**Calculated values of density, maximum zone-centre phonon frequency without LO shift and minimum optical phonon frequency for crystals that contain tungsten**

The table reports density, maximum zone-centre phonon frequency without LO shift and minimum optical phonon frequency for 9 crystals that contain tungsten. These values were not measured but calculated, with PET-OMat-S in UPET.

| crystal | density (g/cm³) | max. phonon at Γ, no LO shift (cm⁻¹) | min. optical phonon at Γ (cm⁻¹) |
|---|---|---|---|
| Hf3WO8 (Cmmm) | 9.3 | 772.8 | -318.68 |
| Hf4TiWSi2O16 (P-4m2) | 7.3 | 978.6 | 30.38 |
| Pt6WMo2 (C2/m) | 18.5 | 217.6 | 72.24 |
| TaW7N8 (Fmm2) | 15.7 | 591.1 | 82.62 |
| NbW3 (Cu3Au type) | 15.7 | 228.4 | 82.95 |
| WAs (I4_1md) | 13.0 | 267.4 | 98.14 |
| MgCuW2O8 (P2) | 7.1 | 836.2 | 100.70 |
| Mn3WAs2P2 (Pm) | 8.3 | 354.7 | 127.45 |
| WMoN (R3m) | 13.4 | 578.5 | 140.88 |

A clear correlation between maximum zone-centre phonon frequency without LO shift and minimum optical phonon frequency is not found in the present data. When the table is divided into the 3 crystals that contain oxygen and the others, mean minimum optical phonon frequencies of -62.53 cm⁻¹ and 100.71 cm⁻¹ are found, respectively. The highest minimum optical phonon frequency in the table is found for WMoN (140.88 cm⁻¹), and the lowest minimum optical phonon frequency for Hf3WO8 (-318.68 cm⁻¹). Where a negative frequency appears in the table, an imaginary mode is indicated, and the structure cannot be regarded as stable in this form.